Listed below are 12 crystals of two elements. For each, the volume per atom and density were calculated with PW91, using GPAW 26.7.0.

| crystal | volume per atom (Å³) | density (g/cm³) |
|---|---|---|
| HfC (rock salt) | 12.6 | 12.53 |
| CaAg (CsCl type) | 25.5 | 4.81 |
| PtSi (P2_13) | 15.4 | 12.06 |
| Ca3Ag (Cu3Au type) | 32.0 | 2.96 |
| CaAg3 (Cu3Au type) | 21.1 | 7.15 |
| ZrB (rock salt) | 14.7 | 5.76 |
| Ru7Si4 (P-6m2) | 14.4 | 8.59 |
| LaP (rock salt) | 27.7 | 5.09 |
| AlCo (CsCl type) | 11.6 | 6.13 |
| AlIr (CsCl type) | 13.8 | 13.22 |
| PdTe2 (CdI2 type) | 25.1 | 7.97 |
| InF3 (R-3c) | 16.0 | 4.44 |

A higher density tends to go with a smaller volume per atom. The rule does not hold for every pair. PtSi and AlCo go against this tendency. PtSi has the higher density of the two (12.06 g/cm³ against 6.13 g/cm³). Yet its volume per atom is larger (15.4 Å³ against 11.6 Å³). The denser crystal is PtSi, although its volume per atom is larger than that of AlCo. The reason is the mean atomic mass. It is 111.58 u for PtSi and 42.96 u for AlCo. Likewise, PdTe2 runs against the tendency when compared with ZrB. Its density of 7.97 g/cm³ is higher than the 5.76 g/cm³ of ZrB. Its volume per atom of 25.1 Å³ is larger than the 14.7 Å³ of ZrB. Why is PdTe2 denser than ZrB? Its atoms are heavier on average, 120.54 u against 51.02 u. The larger volume per atom of PdTe2 does not offset this. Density is mass over volume, so this is the entire reason.